Ionisation energy and electron affinity of films that contain phosphorus

I calculated the ionisation energy and electron affinity of 13 films that contain phosphorus with PBEsol, using Quantum ESPRESSO, and the values are collected in the table below.

```
crystal	crystal structure	film	ionisation energy (eV)	electron affinity (eV)
AlBPN(11-20)	R3m	7.9 Å	5.2	4.29
Nb2AsP(010)	Pc	14.3 Å	4.1	4.07
Al5As3P2(100)	I-4m2	7.9 Å	5.5	4.40
AlGaIn3P5(010)	Imm2	8.1 Å	5.3	4.17
Ga2PN(110)	–	8 Å, N at the surface	5.0	4.92
B10As2P3N5(11-20)	–	7 Å, As at the surface	4.8	4.63
In5P3N2(110)	–	10 Å, N at the surface	4.8	4.67
Ga4InP5(11-20)	R3m	7.8 Å	5.3	4.17
Ga3SbP2(11-20)	P3m1	6.0 Å	5.1	4.90
Al2GaSbP2(010)	–	12 Å, Sb at the surface	4.2	4.17
In2PN(100)	Pmn2_1	7.6 Å	5.3	4.44
Al4GaSb4P(11-20)	R3m	6.4 Å	5.0	4.96
AlGa4As4P(100)	I-4m2	8.0 Å	5.1	4.15
```

I looked for a trend between ionisation energy and electron affinity, but the values look scattered. Al5As3P2(100) comes out on top in ionisation energy at 5.5 eV, while Nb2AsP(010) sits at the bottom with 4.1 eV.